## Films that contain molybdenum: calculated density of states near the Fermi level and work function

The table below lists the density of states near the Fermi level and work function of 10 films that contain molybdenum, which I calculated with PBEsol in VASP 6.6.1. Before these runs, the structures had already been relaxed with PBE.

| crystal | crystal structure | film | DOS within 0.2 eV of the Fermi level (states/eV per atom) | work function (eV) |
|---|---|---|---|---|
| HfMoC(11-20) | P3m1 | 6.3 Å | 0.709 | 3.431 |
| CoMo2S4(100) | C2/m | 16.9 Å | 0.603 | 3.870 |
| W3Mo(0001) | R-3m | 3.7 Å | 1.063 | 4.116 |
| WMoN(110) | P2/m | 9.9 Å | 0.597 | 4.177 |
| MoSi(001) | P2_13 | 9.8 Å | 0.726 | 4.198 |
| MoGe2(110) | I4/mmm | 9.4 Å | 0.664 | 4.365 |
| FeMo(110) | – | 9 Å, Fe at the surface | 1.060 | 4.386 |
| Ga5Mo2(100) | P4/mbm | 9.1 Å | 0.533 | 4.506 |
| TiCu2Mo(100) | Pmn2_1 | 8.8 Å | 0.912 | 4.596 |
| MoO2(100) | P4_2/mnm | 11.7 Å | 0.541 | 4.727 |

I could not see any clear link between the density of states near the Fermi level and the work function in these results. The lowest density of states near the Fermi level belonged to Ga5Mo2(100) (0.533 states/eV per atom) and the highest density of states near the Fermi level to W3Mo(0001) (1.063 states/eV per atom).